### Calculated Poisson's ratio, volume per atom, Young's modulus and density for crystals of space group C222

This table reports calculated Poisson's ratio, volume per atom, Young's modulus and density for 8 crystals of space group C222. The calculations used MACE-MPA-0 in MACE.

```
crystal       Poisson's ratio  volume per atom (Å³)  Young's modulus (GPa)  density (g/cm³)
Ti2TaSi4Ge2             0.224                  14.7                  291.7            6.698
Hf2TiRuO8               0.353                  13.2                  135.3            6.634
Zr2WMoSi8               0.252                  15.0                  263.2            6.341
Y2FeCo3B4               0.214                  12.0                  252.7            6.286
Ti2NbSi4Ge2             0.227                  14.8                  284.9            5.570
Ti2VSi4Ge2              0.212                  14.2                  271.6            5.248
Ga4B2SbAsP4             0.313                  18.8                   79.5            4.573
Al4Ga2SbAs4P            0.293                  23.9                   90.3            4.057
```

Hf2TiRuO8 has the highest Poisson's ratio in the table (0.353), and Ti2VSi4Ge2 the lowest Poisson's ratio (0.212). Across the table, Young's modulus and Poisson's ratio tend to run in opposite directions: crystals with a higher Young's modulus mostly have a lower Poisson's ratio. Ti2TaSi4Ge2 and Ti2VSi4Ge2 depart from this tendency. Ti2TaSi4Ge2 has the higher Young's modulus (291.7 GPa against 271.6 GPa), yet its Poisson's ratio (0.224) is higher than that of Ti2VSi4Ge2 (0.212). Averaged over the 4 crystals that contain silicon, the Poisson's ratio is 0.229. For the remaining crystals, the mean is 0.293. It should be kept in mind that such calculations do not show whether every crystal listed can be made. Some have so far been described only on paper.